Calculated values of band gaps for crystals that contain oxygen

The table lists the band gaps of 6 crystals that contain oxygen, which we calculate with LDA in GPAW. A relaxation with PBEsol provides the crystal structures for these calculations. We take the mean atomic mass from the formula, not from the calculations.

```
crystal    structure  band gap (eV)  mean atomic mass (u)
SrHf2PbO6   P4_2/mcm           3.19                    75
HfSnO4        Pmc2_1           2.56                    60
NbInO4          Cmmm           1.99                    45
Ge3SnO8         P2/m           1.10                    39
KAgO2           Cmcm           0.92                    45
Ti3VO8          C222           0.00                    27
```

Sorting the rows by mean atomic mass shows that the band gap mostly grows along with it, so a higher mean atomic mass tends to mean a larger band gap. The tendency does not hold for KAgO2 and Ge3SnO8. Although KAgO2 has the higher mean atomic mass of the two, 45 u against 39 u, its band gap of 0.92 eV is smaller than the 1.10 eV of Ge3SnO8. The band gap ranges from 0.00 eV for Ti3VO8 to 3.19 eV for SrHf2PbO6. Band gaps from LDA are usually smaller than measured ones.